Calculated with WC in GPAW 26.7.0, the net spin moment per atom and density of states near the Fermi level of 7 crystals that contain nickel are collected in the table below. The crystal structures were relaxed beforehand with PBEsol.

```
crystal            net moment per atom (μB)  DOS within 0.2 eV of the Fermi level (states/eV per atom)
Al4CoNiPd2 (I4mm)                       0.1                                                      0.523
Mn4FeNiB4 (C2/m)                        0.6                                                      0.918
FeNi2Pt (Pmmm)                          1.1                                                      1.063
MnAlNiIr (Pmmm)                         1.1                                                      0.430
MnFeNi3Pd3 (P2/m)                       1.2                                                      0.692
MnFeNiPt (Pmmm)                         1.3                                                      1.109
Fe2CoNi (I4/mmm)                        1.7                                                      1.283
```

In most pairs, the crystal with the higher density of states near the Fermi level also has the larger net spin moment per atom. Mn4FeNiB4 and MnAlNiIr run against this tendency: Mn4FeNiB4 has the higher density of states near the Fermi level (0.918 states/eV per atom against 0.430 states/eV per atom), yet its net spin moment per atom is smaller, 0.6 μB against 1.1 μB. The net spin moment per atom ranges from 0.1 μB for Al4CoNiPd2 to 1.7 μB for Fe2CoNi.